# Volume per atom, formation energy and density of crystals that contain tin

The table that follows gathers 9 crystals that contain tin together with their volume per atom, formation energy and density. The values are not measured but calculated, with LDA as implemented in CP2K.

| crystal | structure | volume per atom (Å³) | formation energy (eV/atom) | density (g/cm³) |
|---|---|---|---|---|
| Ni3Sn | P6_3/mmc | 12.05 | −0.145 | 10.153 |
| Si4GeSnPbC5 | Cm | 13.22 | 0.513 | 5.978 |
| Ge12SnC3 | Pm | 18.07 | 0.468 | 5.895 |
| Ni3Sn2Bi2 | C2/m | 18.48 | −0.012 | 10.672 |
| Mg2SnPbS4 | Cmmm | 20.97 | −0.920 | 4.978 |
| Si2Ge3Sn | Cm | 22.64 | 0.071 | 4.801 |
| Cd2Sn2TeSe2S | Pmm2 | 24.28 | −0.380 | 6.666 |
| Mg4SnTe4Se | R3m | 25.82 | −0.731 | 5.179 |
| Cd4SnTe4Se | R3m | 26.29 | −0.299 | 7.312 |

- I have looked for a pattern linking density and volume per atom in these data and found none that is clear.
- Density follows directly from two quantities: the mean atomic mass and the volume per atom. The former divided by the latter, with u and Å³ as units, gives g/cm³ once multiplied by 1.6605.
- No crystal in the table exceeds Ni3Sn2Bi2 in density (10.672 g/cm³), and none falls below Si2Ge3Sn (4.801 g/cm³).